### Poisson's ratio, bulk modulus and maximum zone-centre phonon frequency without LO shift across crystals of space group P-1 that contain oxygen

We calculate the Poisson's ratio, bulk modulus and maximum zone-centre phonon frequency without LO shift of 10 crystals of space group P-1 that contain oxygen with MACE-MPA-0+D3(BJ) in MACE and collect the values in the table below. Unlike the other columns, the mean atomic mass follows directly from the formula.

| crystal | Poisson's ratio | bulk modulus (GPa) | mean atomic mass (u) | max. phonon at Γ, no LO shift (cm⁻¹) |
|---|---|---|---|---|
| KBH8O7 | 0.366 | 21 | 10.00 | 3605 |
| H5SeC9ClO | 0.363 | 18 | 14.33 | 3139 |
| RbBH8O7 | 0.314 | 21 | 12.73 | 3533 |
| LiBH8O7 | 0.305 | 34 | 8.11 | 3655 |
| Ga8GeSnO16 | 0.299 | 147 | 38.66 | 742 |
| In2Ge4O11 | 0.266 | 42 | 40.95 | 918 |
| In8SiGeO16 | 0.249 | 73 | 49.05 | 752 |
| Al2Ge4O11 | 0.241 | 47 | 30.62 | 1026 |
| Ga2Ge4O11 | 0.223 | 41 | 35.64 | 919 |
| NbAsO4 | 0.188 | 50 | 38.64 | 847 |

In most pairs of crystals, the one with the higher Poisson's ratio has the lower bulk modulus. Ga8GeSnO16 breaks the pattern relative to Ga2Ge4O11. Its Poisson's ratio is higher (0.299 against 0.223), and still its bulk modulus is higher (147 GPa against 41 GPa). KBH8O7 has the highest Poisson's ratio in the table, 0.366, and NbAsO4 the lowest, 0.188.